Below are PBE values of ionisation energy, minimum direct gap, surface energy and mean nearest-neighbour distance for 7 films with (100) faces, obtained with VASP 6.6.1.

```
crystal,crystal structure,film,ionisation energy (eV),minimum direct gap (eV),surface energy (J/m²),mean nearest-neighbour distance (Å)
Te5Se(100),C2,5.8 Å,5.535,0.6,0.34,2.97
In5As4P(100),I-4m2,4.3 Å,5.123,1.4,0.38,2.60
LiBeAs(100),P4/nmm,7.5 Å,4.115,1.6,0.58,2.35
SrSnO3(100),Pnma,5.8 Å,5.126,1.8,0.90,2.11
ZrTiO4(100),C2/m,10.4 Å,6.072,2.7,0.78,1.94
GeSnO4(100),Cmmm,16.3 Å,7.836,0.6,0.98,1.94
ZnSO4(100),I-4,5.0 Å,8.209,4.3,0.34,1.55
```

Where the mean nearest-neighbour distance is larger, the ionisation energy is usually lower. Te5Se(100) and LiBeAs(100) run against this trend. The mean nearest-neighbour distance of Te5Se(100) is larger (2.97 Å against 2.35 Å), but its ionisation energy is higher (5.535 eV against 4.115 eV). A mean ionisation energy of 6.811 eV holds for the 4 crystals that contain oxygen, compared with 4.924 eV for the others. Extremes of ionisation energy: ZnSO4(100) at 8.209 eV and LiBeAs(100) at 4.115 eV.